Calculations with PBE+D3(BJ) in CP2K supply the effective hole mass and volume per atom of the 17 crystals of four elements gathered in the following table.

```
crystal	hole mass (mₑ)	volume per atom (Å³)
SrCaPI (Pmm2)	1.0	41.44
ZnPbTeSe (R3m)	0.4	33.96
CsPbIF2 (Pmmm)	1.8	31.41
GaIn3TeSe3 (P3m1)	0.1	29.90
Bi4S4I3Cl (Pm)	0.5	29.08
GeSnSe2S2 (C2)	0.7	26.61
Al4SbAs2P (Cm)	0.2	23.60
Lu4MgHgS8 (F-43m)	0.4	23.57
Li2GePbS4 (I-4)	0.9	23.48
Li3PSe2S2 (Fmm2)	1.0	20.15
NaLaSO (P4/nmm)	0.7	19.52
AlGa2InS6 (R3)	0.6	18.79
Si4GeSnC2 (Pm)	0.3	16.67
AlB5P3N3 (C2)	0.6	14.50
AuBiH4O4 (P2/m)	0.6	11.72
SiGeSn2O8 (Cmm2)	1.6	10.58
Ga2InB2N5 (I-4m2)	0.5	9.74
```

Of the crystals listed, CsPbIF2 has the largest effective hole mass, 1.8 mₑ, and GaIn3TeSe3 the smallest, 0.1 mₑ. Here the effective hole mass and the volume per atom appear to vary independently of each other. Among the 3 crystals that contain iodine, the mean effective hole mass is 1.1 mₑ, compared with 0.6 mₑ for the remaining ones.

It should be kept in mind that calculations like these say nothing about whether each crystal can be made, and some are known only on paper.